Results for crystals of space group R-3m: elastic constant C13, Poisson's ratio and formation energy

This step of the workflow collects the elastic constant C13, Poisson's ratio and formation energy of 10 crystals of space group R-3m, each calculated with MACE-MPA-0 using MACE.

```
crystal,C13 (GPa),Poisson's ratio,formation energy (eV/atom)
SnPb4Te3S2,32.77,0.282,-0.42
Eu2TeO,39.18,0.327,-2.07
In2AsP,54.09,0.312,-0.02
Co4Ag3Pd,76.76,0.327,0.37
Cu3Rh,89.29,0.318,0.04
Sc2Al2InN5,99.94,0.276,-1.13
Ta2Al3Cu,105.00,0.261,-0.31
Nb2NiIrSi2,121.91,0.361,-0.22
NbAlC2,151.38,0.335,-0.02
Zr2HfSiO8,203.11,0.356,-3.08
```

The two ends of the formation energy column are Co4Ag3Pd, whose value of 0.37 eV/atom is the highest, and Zr2HfSiO8, whose value of -3.08 eV/atom is the lowest. There is no clear connection here between the elastic constant C13 and the formation energy.